# Computed band gap, electron affinity and ionisation energy across films that contain aluminium

For 8 films that contain aluminium we calculated the band gap, electron affinity and ionisation energy with SCAN in GPAW, and the results are in the table below. Before these calculations, all structures were relaxed with PBE.

| crystal | crystal structure | film | band gap (eV) | electron affinity (eV) | ionisation energy (eV) |
|---|---|---|---|---|---|
| AlGa2As3(11-20) | P3m1 | 6.1 Å | 0.5 | 4.837 | 5.36 |
| AlGa2As2P(11-20) | P3m1 | 10.0 Å | 1.1 | 4.298 | 5.43 |
| Al6As5P(10-10) | P31m | 6.0 Å | 1.3 | 4.469 | 5.75 |
| Al2GaAs2P(010) | Imm2 | 18.0 Å | 1.3 | 4.199 | 5.52 |
| Al2Ga3As5(100) | Imm2 | 8.1 Å | 1.4 | 4.002 | 5.38 |
| Ga3AlAs4(010) | Cm | 10.2 Å | 1.5 | 3.891 | 5.42 |
| AlGa4P5(100) | Imm2 | 7.8 Å | 1.6 | 4.130 | 5.75 |
| AlN(0001) | P6_3/mmc | 18.8 Å | 3.6 | 1.650 | 5.28 |

The largest electron affinity in the table belongs to AlGa2As3(11-20) (4.837 eV), the smallest electron affinity to AlN(0001) (1.650 eV). On the whole, the band gap and the electron affinity move in opposite directions: a larger band gap tends to come with a smaller electron affinity. Al6As5P(10-10) and AlGa2As2P(11-20) go the other way. Although the band gap of Al6As5P(10-10) (1.3 eV) is larger than that of AlGa2As2P(11-20) (1.1 eV), the electron affinity of Al6As5P(10-10) (4.469 eV) is larger than that of AlGa2As2P(11-20) (4.298 eV).